### Crystals of four elements: elastic constant C13, density and transverse speed of sound

So what we're looking at is elastic constant C13, density and transverse speed of sound for 6 crystals of four elements, all calculated with PET-OMat-S in UPET.

| crystal | C13 (GPa) | density (g/cm³) | transverse speed of sound (km/s) |
|---|---|---|---|
| Ti3Al2W3C4 (P3m1) | 137.16 | 8.94 | 3.57 |
| ZrCo6SiGe5 (P6mm) | 93.90 | 8.17 | 3.46 |
| LaHfTaO6 (P312) | 88.61 | 7.55 | 2.71 |
| AlGa2In2As5 (I-4m2) | 41.52 | 4.93 | 2.52 |
| SrZrPI (R3m) | 30.42 | 5.08 | 2.09 |
| CuGeTeSe (P4/mmm) | 27.91 | 6.60 | 2.03 |

- The density spans from 4.93 g/cm³ for AlGa2In2As5 up to 8.94 g/cm³ for Ti3Al2W3C4.
- There's a tendency here. Where the elastic constant C13 is higher, the density is usually higher as well.
- If you compare AlGa2In2As5 with CuGeTeSe, it goes against the trend. AlGa2In2As5 has the higher elastic constant C13 (41.52 GPa against 27.91 GPa), and still its density (4.93 g/cm³) is lower than that of CuGeTeSe (6.60 g/cm³).